What you see in the table are the Fermi velocity, mean nearest-neighbour distance and density of states near the Fermi level of 12 crystals with the zinc-blende structure, calculated with r2SCAN using VASP. We didn't compute the mean atomic mass. It is set by the formula of each crystal.

```
crystal  mean Fermi velocity (×10⁵ m/s)  mean atomic mass (u)  mean nearest-neighbour distance (Å)  DOS within 0.2 eV of the Fermi level (states/eV per atom)
LuS                                6.41                   104                                2.565                                                        0.4
HfN                                7.85                    96                                2.114                                                        0.3
NiSb                               7.21                    90                                2.447                                                        0.8
TiSb                               2.36                    85                                2.703                                                        1.2
InS                                4.72                    73                                2.706                                                        0.6
NiSe                               5.50                    69                                2.288                                                        1.0
ZrN                                6.94                    53                                2.148                                                        0.3
NbC                                5.83                    52                                2.103                                                        0.4
CuF                                0.87                    41                                2.072                                                        1.3
NiN                                5.09                    36                                1.855                                                        0.9
FeN                                4.07                    35                                1.822                                                        0.5
TiN                                5.48                    31                                1.985                                                        0.4
```

Roughly speaking, the crystals that have the larger mean nearest-neighbour distance are also the ones with the higher mean atomic mass, though there are exceptions. One pair that breaks the pattern is InS and HfN. The mean nearest-neighbour distance of InS is 2.706 Å and that of HfN is 2.114 Å, yet the mean atomic mass of InS, 73 u, is lower than the 96 u of HfN. If you scan the mean nearest-neighbour distance column, the top value belongs to InS with 2.706 Å and the bottom value to FeN with 1.822 Å.